Effective electron mass and maximum zone-centre phonon frequency without LO shift for crystals of space group P-43m that contain oxygen

The values in the table are not measured but calculated: effective electron mass and maximum zone-centre phonon frequency without LO shift for 7 crystals of space group P-43m that contain oxygen, obtained with PBE in VASP 6.6.1.

```json
[
  {"crystal": "Li7AgO4", "electron mass (mₑ)": 0.5, "max. phonon at Γ, no LO shift (cm⁻¹)": 612},
  {"crystal": "KLi7O4", "electron mass (mₑ)": 0.6, "max. phonon at Γ, no LO shift (cm⁻¹)": 603},
  {"crystal": "NaLi7O4", "electron mass (mₑ)": 0.6, "max. phonon at Γ, no LO shift (cm⁻¹)": 653},
  {"crystal": "Li3SbO4", "electron mass (mₑ)": 0.8, "max. phonon at Γ, no LO shift (cm⁻¹)": 740},
  {"crystal": "ZrHf3O8", "electron mass (mₑ)": 1.0, "max. phonon at Γ, no LO shift (cm⁻¹)": 710},
  {"crystal": "Hf3GeO8", "electron mass (mₑ)": 1.5, "max. phonon at Γ, no LO shift (cm⁻¹)": 715},
  {"crystal": "Hf3TiO8", "electron mass (mₑ)": 2.2, "max. phonon at Γ, no LO shift (cm⁻¹)": 720}
]
```

The maximum zone-centre phonon frequency without LO shift ranges from 603 cm⁻¹ for KLi7O4 up to 740 cm⁻¹ for Li3SbO4. On the whole, a larger effective electron mass goes with a higher maximum zone-centre phonon frequency without LO shift in this table. Check Hf3GeO8 and Li3SbO4 for yourself. Hf3GeO8 has the larger effective electron mass (1.5 mₑ, against 0.8 mₑ for Li3SbO4), yet its maximum zone-centre phonon frequency without LO shift (715 cm⁻¹) is lower than that of Li3SbO4 (740 cm⁻¹). Averaged over the 4 crystals that contain lithium, the maximum zone-centre phonon frequency without LO shift is 652 cm⁻¹, against 715 cm⁻¹ for the remaining crystals.